Notes on density and minimum optical phonon frequency in crystals of three elements

For each of 15 crystals of three elements, the density and minimum optical phonon frequency were calculated with r2SCAN, using the unnamed plane-wave code, and are entered in the table.

| crystal | density (g/cm³) | min. optical phonon at Γ (cm⁻¹) |
|---|---|---|
| LaAl3Au (I4mm) | 6.64 | 83.9 |
| Rb3NbO8 (I-42m) | 3.95 | 41.8 |
| YAl4N5 (I4/mmm) | 4.46 | -184.8 |
| Cd2AsH (P4/mmm) | 6.81 | -32.0 |
| ZrCuSi2 (P4/nmm) | 5.66 | 142.3 |
| ZrSi5N8 (R-3m) | 4.42 | 107.7 |
| NbPS4 (I-4) | 2.70 | 110.8 |
| Nb4CN3 (P4/mmm) | 8.13 | -110.5 |
| Mg5ZnSe6 (P4/mmm) | 4.52 | -53.0 |
| GaBP2 (P3m1) | 3.75 | 74.7 |
| Si4Ge5Sn (I-4m2) | 4.36 | 58.4 |
| NbAlW (P-6m2) | 10.05 | -225.8 |
| BeGeAs2 (I-42d) | 4.86 | 106.2 |
| TiAlCu2 (P4mm) | 6.18 | 180.2 |
| GaAlN2 (Pmn2_1) | 4.76 | 163.8 |

Sorting by density does not put the minimum optical phonon frequency in any recognisable order. Of all entries, NbAlW shows the highest density (10.05 g/cm³) and NbPS4 the lowest (2.70 g/cm³). Any negative frequency in the table above is an imaginary mode, so the structure is not stable as it stands.